## Results for crystals of space group Cm: longitudinal speed of sound, Debye temperature and mean nearest-neighbour distance

Below are calculated values of the longitudinal speed of sound, Debye temperature and mean nearest-neighbour distance for 19 crystals of space group Cm. The method is PET-OMat-S, and the program is UPET 0.3.1. Unlike the other columns, the mean atomic mass comes from the formula alone.

```
crystal        longitudinal speed of sound (km/s)  mean atomic mass (u)  elastic Debye temperature (K)  mean nearest-neighbour distance (Å)
W2P3N                                       5.667                    79                            421                                2.046
Zn2Cd3HgS6                                  4.120                    72                            236                                2.448
Si5Ge7                                      5.840                    54                            415                                2.403
Si7Ge2SnC2                                  6.649                    40                            488                                2.127
Mg2Cd2TeSe3                                 3.738                    80                            199                                2.650
W5Mo3N8                                     6.632                    82                            577                                2.180
WSiGe                                       5.853                    95                            480                                2.629
Ta2W4C5N                                    6.641                    98                            587                                2.206
Si4SnC                                      6.112                    41                            422                                2.134
Ta2Nb2WMoC3N3                               6.775                    75                            561                                2.187
Al2Co4Si3Ge                                 6.821                    45                            534                                2.319
MnCoNi2B2                                   6.619                    42                            553                                2.116
ScInC3N6                                    5.519                    25                            465                                1.399
AlB3AsN3                                    8.437                    22                            706                                1.591
Ti2VCr2N5                                   8.202                    32                            728                                2.008
AlGa2In3Te6                                 3.135                   106                            182                                2.979
Si4GeSn2C5                                  7.582                    40                            628                                1.984
TiReSnTe6                                   2.366                   124                            143                                2.773
Ge2Sn2Te3Se                                 2.943                   106                            178                                2.834
```

The Debye temperature is highest for Ti2VCr2N5, with 728 K. It is lowest for TiReSnTe6, with 143 K. The table shows a link between the two properties. A higher Debye temperature mostly comes with a higher longitudinal speed of sound.

W5Mo3N8 does not fit the pattern when set beside Al2Co4Si3Ge. Its Debye temperature is higher (577 K against 534 K). Its longitudinal speed of sound is lower (6.632 km/s against 6.821 km/s). The Debye temperature averages 176 K over the 4 crystals that contain tellurium. Over the rest it averages 520 K.